**Bulk modulus, volume per atom and shear modulus for a set of crystals that contain niobium**

This table gathers calculated values of bulk modulus, volume per atom and shear modulus for 19 crystals that contain niobium. The calculations used SevenNet-0 and were run in SevenNet 0.13.0. The mean atomic mass is not a calculated result but follows directly from the formula.

```
crystal              bulk modulus (GPa)  mean atomic mass (u)  volume per atom (Å³)  shear modulus (GPa)
Nb2Se5 (I4/mmm)                      50                    83                40.893                14.82
LiNbS2 (P-3m1)                       65                    41                15.892                30.09
Li2NbVO6 (R3)                        88                    25                10.520                18.55
Nb3Bi (Pm-3n)                       122                   122                19.658                29.02
Li2NbOsO6 (R-3)                     126                    39                10.799                62.09
Nb4BTe2C (P-3m1)                    146                    81                16.782                52.03
NbSiC2 (P-4m2)                      161                    36                12.385                49.91
Nb3Al5Co4 (Pm)                      161                    54                14.161                47.60
Li6TaNb2O6 (P-31m)                  172                    34                 9.299                77.76
ZrHfNb2W2 (Imm2)                    173                   137                19.528                30.49
NbSiC2 (P6_3mc)                     194                    36                12.334                67.28
HfNbO4 (Cmmm)                       207                    56                12.592                61.36
TaNb4Ru5 (C2/m)                     207                   106                16.209                12.75
TaNbV4 (F-43m)                      208                    80                15.140                47.26
NbPt2Mo5 (P-4m2)                    244                   120                16.187                51.59
TiNbCr2C2 (P4mm)                    267                    45                11.012                77.48
Hf2Ti2NbC3N2 (Imm2)                 276                    61                11.183               139.69
HfTiTaNbN4 (P2/m)                   279                    70                10.770                84.05
TaNbC2 (Fd-3m)                      306                    74                11.341               133.58
```

TaNbC2 shows the highest bulk modulus in the table, at 306 GPa, while Nb2Se5 shows the lowest, at 50 GPa. Crystals with a higher bulk modulus tend to have a higher shear modulus as well.

TaNb4Ru5 and Li2NbOsO6 go against this trend: TaNb4Ru5 has the higher bulk modulus of the two (207 GPa against 126 GPa), yet its shear modulus is lower (12.75 GPa against 62.09 GPa). The mean bulk modulus comes to 274 GPa across the 3 crystals that contain titanium, and to 164 GPa across the others.